## Band gaps for a set of crystals of space group I-4

For 14 crystals of space group I-4, band gaps were calculated with HSE06 using VASP. The results are given below. Structures used here come from an earlier relaxation with r2SCAN. The mean atomic mass is not a calculated result. It follows from the chemical formula.

```
crystal     mean atomic mass (u)  band gap (eV)
Al4As2PN                    37.8           1.62
AlAsS4                      38.4           2.83
Be2GeSnP4                   41.7           1.65
ScAlIn2N4                   44.7           2.78
Zr2HfTiO8                   44.7           5.07
Hf2SiGeO8                   48.8           6.44
Al4GaAs5                    55.2           2.11
Be2GeSnAs4                  63.6           1.33
AlAgSiSe4                   68.4           2.89
Ga2CuAgSe4                  78.3           1.32
Be2GeSnSb4                  87.1           0.56
BeHgSn2As4                  93.3           0.45
CaCu2GeTe4                  93.8           0.74
In2HgTe4                   134.4           1.25
```

Band gap and mean atomic mass tend to move in opposite directions here. Crystals with a larger band gap mostly show a lower mean atomic mass. The tendency does not hold for Hf2SiGeO8 compared with Al4As2PN. With band gap values of 6.44 eV and 1.62 eV, their mean atomic masses are 48.8 u and 37.8 u, so the mean atomic mass of Hf2SiGeO8 is higher. Mean band gap: 1.00 eV for the 4 crystals that contain beryllium, 2.71 eV for the remaining ones. These calculations do not show whether all of these crystals can be made. Some of them exist only on paper.